### Calculated effective hole mass, minimum direct gap and effective electron mass for crystals of four elements

The effective hole mass, minimum direct gap and effective electron mass shown for these 14 crystals of four elements come from HISS calculations run in the unnamed code. The geometries used here had been relaxed with HSE06.

```
crystal     structure  hole mass (mₑ)  minimum direct gap (eV)  electron mass (mₑ)
La2MgHfO6         R-3           1.032                     7.24               1.478
Y2ZnNiO6          R-3           1.210                     3.65               1.473
ZnAlPS            R3m           0.377                     3.56               0.352
GaAg2BS4          I-4           0.808                     3.51               0.237
Zn2GaNO2       Cmc2_1           0.714                     3.45               0.257
BeAg2SnS4         I-4           0.734                     2.66               0.247
Zn2Cd2SeS3        R3m           0.409                     2.62               0.182
Cd2SiSnP4         I-4           0.356                     2.39               0.196
Mg2CdHgTe4       P3m1           0.277                     1.62               0.125
Ag2GeTeS2        Imm2           0.319                     1.39               0.167
Cd3Hg2SeS4      I-4m2           0.353                     1.38               0.132
ZnInAsSe          R3m           0.182                     1.30               0.091
Al2Ga3SbP4        R3m           0.228                     1.06               0.347
CdHg2Se2S      Cmc2_1           0.214                     0.97               0.079
```

In most cases, a crystal with a larger minimum direct gap also has a larger effective hole mass. One exception is ZnAlPS. It has a larger minimum direct gap than BeAg2SnS4, 3.56 eV against 2.66 eV, but a smaller effective hole mass, 0.377 mₑ against 0.734 mₑ. The tendency also fails for Mg2CdHgTe4 compared with Cd3Hg2SeS4. Although Mg2CdHgTe4 has a larger minimum direct gap, 1.62 eV against 1.38 eV, its effective hole mass is smaller: 0.277 mₑ against 0.353 mₑ. At 1.210 mₑ, the effective hole mass of Y2ZnNiO6 is the largest in the table. That of ZnInAsSe, at 0.182 mₑ, is the smallest.